### Density of states near the Fermi level and maximum atomic spin moment across crystals that contain gallium

This table holds calculated values of the density of states near the Fermi level and maximum atomic spin moment for 10 crystals that contain gallium. The calculations were done in GPAW 26.7.0 at the PBE level.

| crystal | structure | DOS within 0.2 eV of the Fermi level (states/eV per atom) | max. spin moment of an atom (μB) |
|---|---|---|---|
| Ti6GaPb | Pm-3 | 1.42 | 0.05 |
| Mn2Al2GaGe | P4mm | 0.30 | 2.00 |
| MnGaCu2Se4 | I-4 | 0.34 | 3.84 |
| MnGaPtOs | F-43m | 0.64 | 3.31 |
| GaCo4Bi | P-6m2 | 1.62 | 1.35 |
| GaFe3 | Cu3Au type | 0.46 | 2.37 |
| GaFe3 | Fm-3m | 0.96 | 2.40 |
| V3Ga | P6_3/mmc | 1.43 | 0.34 |
| V3Ga | Pm-3n | 1.80 | 0.20 |
| Mn6GaSn | P-6m2 | 1.22 | 1.74 |

There is a general tendency for the density of states near the Fermi level to be lower in crystals whose maximum atomic spin moment is larger. Compare MnGaPtOs with Mn2Al2GaGe. Although the maximum atomic spin moment of MnGaPtOs (3.31 μB) is larger than that of Mn2Al2GaGe (2.00 μB), the density of states near the Fermi level of MnGaPtOs (0.64 states/eV per atom) is higher than that of Mn2Al2GaGe (0.30 states/eV per atom). The density of states near the Fermi level ranges from 0.30 states/eV per atom for Mn2Al2GaGe up to 1.80 states/eV per atom for V3Ga (Pm-3n). For the 4 crystals that contain manganese, the mean density of states near the Fermi level comes to 0.62 states/eV per atom. The remaining crystals average 1.28 states/eV per atom.